We calculated density, band gap, bulk modulus and longitudinal speed of sound for 8 crystals that contain oxygen. The method was LDA, and the program was SIESTA 5.4.2.

| crystal | structure | density (g/cm³) | band gap (eV) | bulk modulus (GPa) | longitudinal speed of sound (km/s) |
|---|---|---|---|---|---|
| CaNbO3 | cubic perovskite | 4.9 | 0.000 | 206.7 | 7.863 |
| Zn3CdO4 | Pm-3m | 7.5 | 0.000 | 195.4 | 6.286 |
| CO | rock salt | 3.2 | 0.000 | 209.2 | 10.753 |
| BaSrTi2O6 | Fm-3m | 5.8 | 1.776 | 195.6 | 7.945 |
| LiTaNbAgO6 | R3 | 7.2 | 1.926 | 152.2 | 5.756 |
| ZnGa4CdO8 | F-43m | 6.5 | 2.176 | 192.5 | 6.624 |
| ScInO3 | R3c | 5.8 | 2.818 | 185.4 | 6.977 |
| ZnAl4CdO8 | F-43m | 5.0 | 3.449 | 198.7 | 7.837 |

CO has the highest bulk modulus in the table, at 209.2 GPa. LiTaNbAgO6 has the lowest, at 152.2 GPa. Sorting by the bulk modulus roughly sorts the crystals by the longitudinal speed of sound as well, in the same direction. Zn3CdO4 and ScInO3 go against the tendency. The bulk modulus is higher for Zn3CdO4, at 195.4 GPa against 185.4 GPa. Its longitudinal speed of sound is still lower, at 6.286 km/s against 6.977 km/s.